# Calculated mean nearest-neighbour distance and work function of films with (001) faces

For 10 films with (001) faces, the mean nearest-neighbour distance and work function have been calculated with PBEsol, using GPAW. The results are collected in the table below.

```
crystal        crystal structure                     film  mean nearest-neighbour distance (Å)  work function (eV)
NbCr2B3(001)                   –   9 Å, Nb at the surface                               1.9526               3.818
TiC(001)               rock salt                    4.3 Å                               2.0929               3.940
YP(001)                rock salt                   11.2 Å                               2.7631               4.059
Al4Ga(001)                     –  12 Å, Al at the surface                               2.7434               4.134
Ga2Cd(001)                     –   8 Å, Ga at the surface                               2.9749               4.340
BaNi2As2(001)               C2/m                    3.9 Å                               2.4320               4.432
Ge2SnSb3(001)                  –   9 Å, Ge at the surface                               2.8560               4.569
ZnPt(001)                      –   7 Å, Pt at the surface                               2.5381               4.982
Zn2C(001)               P4_2/mnm                    6.6 Å                               1.9419               5.057
Au(001)                      fcc                    6.2 Å                               2.8824               5.253
```

The mean nearest-neighbour distance ranges from 1.9419 Å for Zn2C(001) to 2.9749 Å for Ga2Cd(001). Within this set of crystals, the work function gives no reliable indication of the mean nearest-neighbour distance.